Here we give the work function and density of states near the Fermi level of 13 films that contain copper. The values come from HSE06 calculations in the unnamed code. The atomic positions and cells had been relaxed with PBEsol before these runs.

```
crystal	crystal structure	film	work function (eV)	DOS within 0.2 eV of the Fermi level (states/eV per atom)
ZnGaCuIr(100)	–	10 Å, Cu at the surface	4.5	0.222
CuAu3(311)	Cu3Au type	4.8 Å	5.0	0.220
BaCuAgGe2(100)	–	9 Å, Cu at the surface	3.4	0.341
MnInCu4(10-10)	P6_3mc	12.7 Å	4.3	0.276
YCuAgSi2(100)	–	8 Å, Ag at the surface	4.4	0.311
BaCu4As2(10-10)	R-3m	4.8 Å	3.6	0.439
Cu3Ag5Au(110)	–	12 Å, Cu at the surface	4.1	0.255
YCu2Si2(100)	–	8 Å, Cu at the surface	4.2	0.301
YNiCuSi2(100)	–	8 Å, Ni at the surface	4.3	0.534
Cu2Sn3(0001)	–	13 Å, Sn at the surface	4.2	0.428
YCuAuSi2(100)	–	8 Å, Au at the surface	4.4	0.339
Ta10CuRuW8(110)	–	9 Å, Cu at the surface	4.9	0.564
ScCuSb(101)	–	7 Å, Cu at the surface	4.2	0.245
```

For these crystals, the density of states near the Fermi level and the work function do not seem to be related.